Crystals that contain gallium: calculated effective electron mass and band gap

We calculated the effective electron mass and band gap of 13 crystals that contain gallium using r2SCAN+rVV10 as implemented in VASP, and the results are collected in the following table. Prior to these calculations, all structures were relaxed with r2SCAN. The mean atomic mass is not a calculated result but follows directly from the chemical formula.

| crystal | electron mass (mₑ) | mean atomic mass (u) | band gap (eV) |
|---|---|---|---|
| Ga2In4As3P3 (P3m1) | 0.05 | 76.37 | 0.37 |
| Ga2In2Te3Se (Fmm2) | 0.20 | 103.86 | 0.45 |
| AlGa3InSb4As (Cm) | 0.04 | 91.29 | 0.52 |
| Al2Ga3InAs6 (P3m1) | 0.09 | 68.96 | 0.72 |
| ScAlGa2N4 (Cmmm) | 0.22 | 33.43 | 0.87 |
| Al2Ga6AsP7 (P3m1) | 0.30 | 47.75 | 1.57 |
| Al5GaAs3P3 (P3m1) | 0.33 | 43.53 | 1.63 |
| ZnGa4CdSe8 (C2) | 0.16 | 77.75 | 1.89 |
| GaB4N5 (R3m) | 0.49 | 18.30 | 2.74 |
| Ga3AlN4 (Cm) | 0.22 | 36.52 | 2.86 |
| Al3Ga5N8 (P3m1) | 0.23 | 33.85 | 3.00 |
| ScAlGa2N4 (Pm) | 0.28 | 33.43 | 3.17 |
| Sc2AlGaO6 (Cm) | 0.53 | 28.26 | 4.58 |

In general, a larger effective electron mass goes along with a lower mean atomic mass in this set. This trend does not hold for every pair, however. Of Al2Ga6AsP7 and ScAlGa2N4 (Cmmm), Al2Ga6AsP7 has the larger effective electron mass (0.30 mₑ against 0.22 mₑ), yet its mean atomic mass (47.75 u) is higher than that of ScAlGa2N4 (Cmmm) (33.43 u). The 4 crystals that contain indium have a mean effective electron mass of 0.10 mₑ, while the remaining ones average 0.31 mₑ. The largest effective electron mass in the table is found for Sc2AlGaO6, at 0.53 mₑ, and the smallest for AlGa3InSb4As, at 0.04 mₑ.